For 19 crystals that contain arsenic, this entry gives volume per atom and density as obtained from PBE calculations in VASP.

| crystal | structure | volume per atom (Å³) | density (g/cm³) |
|---|---|---|---|
| RbGaAsO4 | F-43m | 21.79 | 3.20 |
| ScAl3As4 | P-43m | 25.27 | 3.50 |
| AlInAsP3 | P4/mmm | 23.47 | 3.65 |
| Al3InAs4 | Cm | 24.93 | 4.12 |
| Ag2SiAs2 | P6/mmm | 29.22 | 4.47 |
| AlAs5 | P-3m1 | 23.95 | 4.64 |
| Ga4As3P | I-42m | 22.96 | 4.83 |
| Ga3In2As3 | P-4m2 | 27.28 | 5.05 |
| AgSi2As3 | P6/mmm | 21.28 | 5.06 |
| In3SbAs2 | P6_3mc | 31.90 | 5.34 |
| As3O2 | P6_3/mmc | 15.94 | 5.35 |
| In4Sb3As | P-43m | 34.74 | 5.37 |
| ScGa3As2 | P6/mmm | 20.30 | 5.51 |
| GeAs | I4mm | 21.09 | 5.81 |
| BAs3 | P4/mmm | 16.42 | 5.96 |
| Ag3BiAs | Pm-3m | 30.60 | 6.59 |
| InAs | CsCl type | 22.95 | 6.86 |
| Sb3As | Cu3Au type | 25.46 | 7.18 |
| Ta2As3 | P-3m1 | 19.31 | 10.09 |

Between RbGaAsO4, at 3.20 g/cm³, and Ta2As3, at 10.09 g/cm³, lie all other densities of the table. In this set, the density does not follow the volume per atom in any recognizable way. For any crystal, the density follows from two numbers: the mean atomic mass and the volume per atom. Their quotient, with u and Å³, times 1.6605 is the density in g/cm³. Split by whether they contain aluminium, the crystals give mean densities of 3.98 g/cm³ for the 4 that do and 5.78 g/cm³ for the others.